## Change in volume per atom and density of states near the Fermi level for point defects in crystals that contain nitrogen

Calculated values of change in volume per atom and density of states near the Fermi level follow for 13 point defects in crystals that contain nitrogen. Method: PBEsol. Program: unnamed code.

```
crystal    crystal structure                                         defect  change in volume (%)  DOS within 0.4 eV of the Fermi level (states/eV per atom)
ZrN                     Immm  25% Hf, +3% biaxial strain in the (110) plane                -0.401                                                       0.32
AcN                 wurtzite                     Ba-doped, cell of 36 atoms                -0.307                                                       0.21
Mn2Co2N                 Cmmm                      C-doped, cell of 25 atoms                 0.017                                                       0.87
Zr2HfN3                P-3m1                                       11.1% Na                 0.103                                                       0.28
Nb4CN                 P2_1/m                                       6.25% Hf                 0.773                                                       0.45
NbMoN2                 P-6m2                                          25% C                 0.926                                                       0.29
Ti2InN              P6_3/mmc                     Zr-doped, cell of 32 atoms                 1.513                                                       0.52
ScTi3N4                 R-3m                                       16.7% Nb                 1.583                                                       0.35
TiTaCN                   R3m                     Sb-doped, cell of 28 atoms                 1.972                                                       0.32
ZrTaNb2N4               P3m1                     Sb-doped, cell of 32 atoms                 2.186                                                       0.29
TaNb3N4                 Imm2                                       6.67% Bi                 2.302                                                       0.21
ZrTi3N4                 C2/m                                       8.33% Pb                 4.457                                                       0.38
TaMoN                 P4/nmm                                         25% As                22.831                                                       0.43
```

The change in volume per atom ranges from -0.401 % for ZrN with 25% Hf to 22.831 % for TaMoN with 25% As. There is no clear relation between the density of states near the Fermi level and the change in volume per atom in this table. Mean change in volume per atom: 7.323 % for the 4 crystals that contain tantalum, 0.963 % for the rest.